### Computed band gap and electron affinity for a set of sheets that contain selenium

For 6 sheets that contain selenium, the band gap and electron affinity were calculated with LDA in VASP. The values are given below. The crystal structures had been relaxed beforehand with PBE+D3(BJ).

```
crystal,form,band gap (eV),electron affinity (eV)
GaSe,"turned 180°, Se over Ga",1.332,4.4
Bi2TeSe2,"parallel, Se over Se",0.796,5.1
GaInSeS,3 layers,0.794,5.1
WSeS,4 layers,0.726,5.2
SnSe2,3 layers,0.538,5.6
ZrHf2Se3S3,2 layers,0.463,5.5
```

Crystals with a larger band gap mostly have a smaller electron affinity. Against the tendency, the electron affinity of SnSe2 is larger than that of ZrHf2Se3S3 (5.6 eV against 5.5 eV), although SnSe2 has the larger band gap (0.538 eV against 0.463 eV). Of all entries, the band gap is largest for GaSe, at 1.332 eV, and smallest for ZrHf2Se3S3, at 0.463 eV.